## Density of states near the Fermi level and defect formation energy of point defects in crystals that contain phosphorus

Calculated values of density of states near the Fermi level and defect formation energy are reported here for 12 point defects in crystals that contain phosphorus. They were obtained with CP2K at the PBEsol level.

| crystal | crystal structure | defect | DOS within 0.4 eV of the Fermi level (states/eV per atom) | defect formation energy (eV) |
|---|---|---|---|---|
| LiFeP | P4/nmm | Li vacancy, cell of 23 atoms | 0.7 | 1.70 |
| SrMn2P2 | P-3m1 | Mn vacancy, cell of 29 atoms | 0.7 | 1.55 |
| BaRh2AsP | I4mm | P-on-As antisite, cell of 25 atoms | 0.6 | -0.48 |
| CaNi2P2 | I4/mmm | Ca vacancy, cell of 24 atoms | 0.5 | 3.41 |
| Hf3P2 | Pnma | O interstitial, cell of 41 atoms | 0.4 | -4.52 |
| MoP | WC type | Mo interstitial, cell of 37 atoms | 0.4 | 9.43 |
| TaP4 | C2/c | P vacancy (next to 3 P and 1 Ta), cell of 29 atoms | 0.4 | 2.00 |
| Cr5P4I4 | P3m1 | I-on-Cr antisite (site 3 of 3), cell of 26 atoms | 0.3 | 3.58 |
| Au2PbP2 | Cmcm | P-on-Au antisite (3-fold site), cell of 30 atoms | 0.3 | 0.96 |
| CaYPS | Pmmm | Ca vacancy, −1.6% biaxial strain in the (100) plane, cell of 31 atoms | 0.2 | 5.78 |
| AlB2As2P | P3m1 | B-on-Al antisite (site 2 of 2), cell of 48 atoms | 0.1 | 0.08 |
| InBP2 | R3m | P-on-In antisite, cell of 28 atoms | 0.1 | -0.71 |

For the crystals considered here, knowing the density of states near the Fermi level gives little indication of the defect formation energy. The Mo interstitial in MoP shows the highest defect formation energy of all entries, 9.43 eV. At the other end of the range lies the O interstitial in Hf3P2, with -4.52 eV.

The defect energies correspond to neutral defects, referenced to the pure elements for any atoms added or removed.